The table lists the maximum shift of a host atom, defect formation energy and outward shift of the neighbours of 14 point defects in crystals that contain arsenic, as calculated with MACE-MPA-0 in MACE.

```
crystal      crystal structure                                                                   defect  max. shift of a host atom (Å)  defect formation energy (eV)  mean outward shift of neighbours (Å)
Al2AsP                      Cm                               Al vacancy (site 1 of 6), cell of 47 atoms                          0.355                           3.7                                  -0.1
Hf3As2S3                 P-62m                                             As vacancy, cell of 23 atoms                          0.238                           2.0                                   0.2
Ga6Sb2AsP3                  C2                                             Sb vacancy, cell of 47 atoms                          0.725                           1.6                                  -0.6
TaWAs4                      Cm                                       As-on-W antisite, cell of 36 atoms                          0.188                           2.0                                   0.1
Ga2InAs3                    Cm  In vacancy, +0.8% biaxial strain in the (10-10) plane, cell of 23 atoms                          0.443                           1.8                                  -0.4
NiIrAs                  P4/nmm                                      Ir-on-Ni antisite, cell of 24 atoms                          0.082                           0.9                                   0.0
GaAs                      R-3m                                      Ga-on-As antisite, cell of 28 atoms                          0.034                           1.2                                   0.0
Al4InAs2P3                 R3m                      P vacancy (next to 3 Al and 1 In), cell of 29 atoms                          0.808                           3.0                                  -0.3
Na2MnCoAs2               P-4m2                                             Mn vacancy, cell of 23 atoms                          0.178                           0.8                                  -0.1
WAs2                      C2/m                               As vacancy (8-fold site), cell of 35 atoms                          0.166                           1.8                                   0.0
AlGaInAs3                 P3m1                                      As-on-In antisite, cell of 24 atoms                          0.072                           1.2                                   0.0
Al2GaAsP2                   Cm                        Ga-on-Al antisite (site 2 of 4), cell of 24 atoms                          0.021                           0.3                                   0.0
Al2SbAs                  P-4m2                                             Sb vacancy, cell of 31 atoms                          0.625                           2.5                                  -0.5
Ga2In3As3P2                R3m                      Ga vacancy (next to 1 As and 3 P), cell of 29 atoms                          2.190                           2.5                                  -0.6
```

The defect formation energy ranges from 0.3 eV for the Ga-on-Al antisite in Al2GaAsP2 to 3.7 eV for the Al vacancy in Al2AsP. Crystals with a higher defect formation energy mostly have a larger maximum shift of a host atom as well. Not all crystals follow this pattern. For the As vacancy in Hf3As2S3, the defect formation energy is 2.0 eV and thus higher than the 1.6 eV of the Sb vacancy in Ga6Sb2AsP3, while the maximum shift of a host atom of the As vacancy in Hf3As2S3 (0.238 Å) is smaller than that of the Sb vacancy in Ga6Sb2AsP3 (0.725 Å).

The defects are neutral, and their energies are given for atoms exchanged with the pure elements.